Table: Fermi velocity and formation energy for crystals that contain selenium

For 7 crystals that contain selenium I calculated the Fermi velocity and formation energy with PBEsol, using VASP, and the following table sets out the results. Unlike the other values, the mean atomic mass follows from the chemical formula and not from the calculations.

| crystal | structure | mean Fermi velocity (×10⁵ m/s) | formation energy (eV/atom) | mean atomic mass (u) |
|---|---|---|---|---|
| YSbTeSe | R3m | 4.38 | −0.6665 | 104.31 |
| CuSe3 | P4/mmm | 11.78 | 0.1021 | 75.11 |
| LiVSe2 | R-3m | 0.89 | −0.8794 | 53.96 |
| HgSnTeSe | R3m | 8.16 | −0.2239 | 131.47 |
| Ni2TeSe | P-6m2 | 4.45 | −0.2462 | 80.99 |
| CuBiSe2 | R-3m | 4.80 | −0.1891 | 107.62 |
| Nb2SeC | Imm2 | 3.72 | −0.4820 | 69.20 |

If we sort the table by formation energy, LiVSe2 comes at one end with −0.8794 eV/atom and CuSe3 at the other with 0.1021 eV/atom. Broadly, I see formation energy and Fermi velocity rising and falling together here, in the sense that a higher formation energy tends to come with a higher Fermi velocity. Not every pair fits. For CuBiSe2 and HgSnTeSe the formation energy is −0.1891 eV/atom and −0.2239 eV/atom, the Fermi velocity 4.80 ×10⁵ m/s and 8.16 ×10⁵ m/s, so CuBiSe2 has the lower Fermi velocity in spite of its higher formation energy.